Values of band gap and mean nearest-neighbour distance for a set of sheets that contain tellurium

For 8 sheets that contain tellurium, I calculated the band gap and mean nearest-neighbour distance with LDA in VASP, and the results are in the table below.

| crystal | form | band gap (eV) | mean nearest-neighbour distance (Å) |
|---|---|---|---|
| HfTe2 | single layer | 0.00 | 2.84 |
| Pt2TeS | single layer | 0.00 | 2.44 |
| ReTeSe | single layer | 0.00 | 2.55 |
| Ga2TeS | single layer | 0.81 | 2.44 |
| CeTe3 | single layer | 0.00 | 3.12 |
| Bi2Te3 | parallel, Te over Te | 0.69 | 3.07 |
| InSbTe2Se | single layer | 0.42 | 2.90 |
| Sb4TeS5 | single layer | 0.76 | 2.57 |

For these crystals, the mean nearest-neighbour distance does not follow the band gap in any obvious way.